Mean nearest-neighbour distances of crystals that contain indium

Here we compare mean nearest-neighbour distances for 12 crystals that contain indium. The values come from calculations with PBEsol, run in Quantum ESPRESSO. One column is different. The mean atomic mass comes from the formula, not from the calculations.

```
crystal        structure  mean nearest-neighbour distance (Å)  mean atomic mass (u)
Sc2AlIn2N5          C2/m                               2.1712                    42
GaIn2N3            P-3m1                               2.2317                    57
Al3In2As3P2          R3m                               2.4374                    60
In2CuAgTe2Se2         C2                               2.5283                   102
AlInBi2             P3m1                               2.7941                   140
Al3InO6              R32                               1.8958                    29
AlIn5Pt3            P3m1                               2.6901                   132
GaInSe2           P4/mmm                               2.8098                    86
Ga3InP4            P-43m                               2.3885                    56
InAsO4            P3_121                               1.7735                    42
InFe2Sb            P-6m2                               2.6166                    87
ScInO3              C2/m                               2.0451                    42
```

Mean nearest-neighbour distance spans from 1.7735 Å for InAsO4 to 2.8098 Å for GaInSe2. So GaInSe2 has the largest mean nearest-neighbour distance and InAsO4 the smallest mean nearest-neighbour distance. Mean nearest-neighbour distance and mean atomic mass tend to move together. Where the mean nearest-neighbour distance is larger, the mean atomic mass is mostly higher.

GaInSe2 goes against this. Its mean nearest-neighbour distance is larger than that of In2CuAgTe2Se2, 2.8098 Å against 2.5283 Å. Yet its mean atomic mass is lower: 86 u against 102 u. AlInBi2 and GaInSe2 have nearly the same mean nearest-neighbour distance, 2.7941 Å and 2.8098 Å. Their mean atomic mass differs clearly: 140 u against 86 u.